# Crystals of space group Fm-3m that contain barium compared by band gaps

We calculate the band gaps of 14 crystals of space group Fm-3m that contain barium with LDA (VWN) in FLEUR and collect the values in the table below. Before these calculations, PBEsol relaxes the crystal structures. Unlike the other columns, the mean atomic mass follows directly from the formula.

```
crystal,band gap (eV),mean atomic mass (u)
KBa3,0.00,113
K3Ba,0.00,64
Ba2TiRuO6,0.00,52
Ba2RuSnO6,0.00,59
BaSrRu2O6,0.00,52
Ba2TiNbO6,0.00,51
Ba2LiBrO6,0.49,46
KBa2BrO6,1.47,49
Ba2BiAsO6,1.48,65
BaSrTi2O6,1.77,42
BaCaTi2O6,1.79,37
Ba2HfTiO6,2.41,60
Ba2MgWO6,2.85,58
Ba2ZnWO6,2.93,62
```

Across these crystals, the mean atomic mass does not follow the band gap in any clear way. The 3 crystals that contain ruthenium have a mean band gap of 0.00 eV, the others one of 1.38 eV.

Band gaps calculated with LDA (VWN) are usually smaller than measured ones.